Band gap and formation energy for a set of crystals of space group R3

Listed below are the calculated band gap and formation energy of 15 crystals of space group R3. The calculations were done with PBEsol in GPAW. Unlike the other columns, the mean atomic mass does not come from the calculations but simply from the formula.

```json
[
  {"crystal": "Ta3MoS6", "band gap (eV)": 0.0, "mean atomic mass (u)": 83.12, "formation energy (eV/atom)": -0.95},
  {"crystal": "Al4CuPt3", "band gap (eV)": 0.0, "mean atomic mass (u)": 94.59, "formation energy (eV/atom)": -0.85},
  {"crystal": "Ir8Si7Ge", "band gap (eV)": 0.0, "mean atomic mass (u)": 112.94, "formation energy (eV/atom)": -0.58},
  {"crystal": "TiCr3Se6", "band gap (eV)": 0.0, "mean atomic mass (u)": 67.77, "formation energy (eV/atom)": -0.63},
  {"crystal": "NbVMn2O6", "band gap (eV)": 0.0, "mean atomic mass (u)": 34.97, "formation energy (eV/atom)": -1.98},
  {"crystal": "Mg4SiGe3Se12", "band gap (eV)": 0.2, "mean atomic mass (u)": 64.54, "formation energy (eV/atom)": -0.53},
  {"crystal": "Zn2Cd2GeSn3O12", "band gap (eV)": 1.3, "mean atomic mass (u)": 48.82, "formation energy (eV/atom)": -1.54},
  {"crystal": "MgZn5Te6", "band gap (eV)": 1.3, "mean atomic mass (u)": 93.07, "formation energy (eV/atom)": -0.46},
  {"crystal": "Al2GeSnO6", "band gap (eV)": 1.4, "mean atomic mass (u)": 34.13, "formation energy (eV/atom)": -2.11},
  {"crystal": "Cd2SiGeO6", "band gap (eV)": 2.0, "mean atomic mass (u)": 42.15, "formation energy (eV/atom)": -1.79},
  {"crystal": "ScIn3O6", "band gap (eV)": 2.2, "mean atomic mass (u)": 48.54, "formation energy (eV/atom)": -2.11},
  {"crystal": "YScBi2O6", "band gap (eV)": 2.4, "mean atomic mass (u)": 64.78, "formation energy (eV/atom)": -2.37},
  {"crystal": "TiZn2SiO6", "band gap (eV)": 2.7, "mean atomic mass (u)": 30.27, "formation energy (eV/atom)": -2.28},
  {"crystal": "ZnSnBi2O6", "band gap (eV)": 3.0, "mean atomic mass (u)": 69.80, "formation energy (eV/atom)": -1.42},
  {"crystal": "Ti3WPb3O12", "band gap (eV)": 3.3, "mean atomic mass (u)": 60.05, "formation energy (eV/atom)": -2.22}
]
```

Of all entries, MgZn5Te6 shows the highest formation energy, at -0.46 eV/atom, while YScBi2O6 shows the lowest formation energy, at -2.37 eV/atom. In most cases, a higher mean atomic mass goes together with a higher formation energy. The trend does not hold for YScBi2O6 and NbVMn2O6. Although YScBi2O6 has the higher mean atomic mass of the two (64.78 u against 34.97 u), its formation energy is lower than that of NbVMn2O6 (-2.37 eV/atom against -1.98 eV/atom). Although the mean atomic mass of Mg4SiGe3Se12 (64.54 u) is close to that of YScBi2O6 (64.78 u), the two differ clearly in formation energy, with -0.53 eV/atom and -2.37 eV/atom. Averaged over the 9 crystals that contain oxygen, the formation energy is -1.98 eV/atom. For the others, the mean is -0.67 eV/atom.